## Films that contain caesium: band gap, electron affinity and ionisation energy

Calculated band gap, electron affinity and ionisation energy are given for 6 films that contain caesium. The calculations used SCAN and were run in VASP. Structures were taken from a prior relaxation with PBEsol.

| crystal | crystal structure | film | band gap (eV) | electron affinity (eV) | ionisation energy (eV) |
|---|---|---|---|---|---|
| CsI3(010) | Pnma | 6.8 Å | 2.22 | 3.75 | 5.98 |
| Cs2ZrI6(111) | Fm-3m | 13.3 Å | 2.17 | 3.67 | 5.84 |
| CsVBr3(11-20) | P6_3/mmc | 7.5 Å | 1.74 | 2.13 | 3.86 |
| CsI(110) | rock salt | 10.8 Å | 4.19 | 1.22 | 5.41 |
| CsCNO(100) | Pnma | 11.7 Å | 4.96 | 1.16 | 6.12 |
| CsBr(110) | CsCl type | 12.0 Å | 4.72 | 0.75 | 5.47 |

Crystals with a larger band gap tend to have a smaller electron affinity, though not in every case. A counterexample is CsI3(010) against CsVBr3(11-20): its band gap is larger (2.22 eV against 1.74 eV), but its electron affinity of 3.75 eV is larger than the 2.13 eV of CsVBr3(11-20). CsCNO(100) has the largest band gap in this set (4.96 eV). The smallest value is that of CsVBr3(11-20) (1.74 eV).